Band gap and volume per atom of crystals of space group P-4m2

For 10 crystals of space group P-4m2, we collect here the band gap and volume per atom as obtained from LDA calculations carried out in Quantum ESPRESSO. Note that the mean atomic mass is determined by the composition, not by the calculations.

| crystal | band gap (eV) | mean atomic mass (u) | volume per atom (Å³) |
|---|---|---|---|
| ZrGeO4 | 1.2 | 37.98 | 10.25 |
| ZrHfO4 | 4.2 | 55.62 | 10.69 |
| SiSnC2 | 1.1 | 42.70 | 12.61 |
| Ga2AsN | 0.0 | 57.09 | 15.93 |
| Li2MgZnAs2 | 1.1 | 42.23 | 17.50 |
| La2Pd3Pt3 | 0.0 | 147.79 | 17.57 |
| Nb2FeRuSb2 | 0.3 | 97.71 | 17.76 |
| TaNbRu2Sb2 | 0.3 | 119.92 | 18.79 |
| GaInSb2 | 0.0 | 107.02 | 30.45 |
| ZnCd3Te4 | 0.7 | 114.13 | 31.39 |

A higher mean atomic mass generally goes along with a larger volume per atom in this set. An example of an exception is provided by La2Pd3Pt3 and GaInSb2. The mean atomic mass is higher for La2Pd3Pt3 (147.79 u) than for GaInSb2 (107.02 u), but the volume per atom is smaller for La2Pd3Pt3, at 17.57 Å³ against 30.45 Å³. Of all entries, ZnCd3Te4 shows the largest volume per atom and ZrGeO4 the smallest. It is worth recalling that LDA tends to give band gaps smaller than those measured. It is typical of LDA to give volumes somewhat smaller than measured, leading to densities that are slightly too high.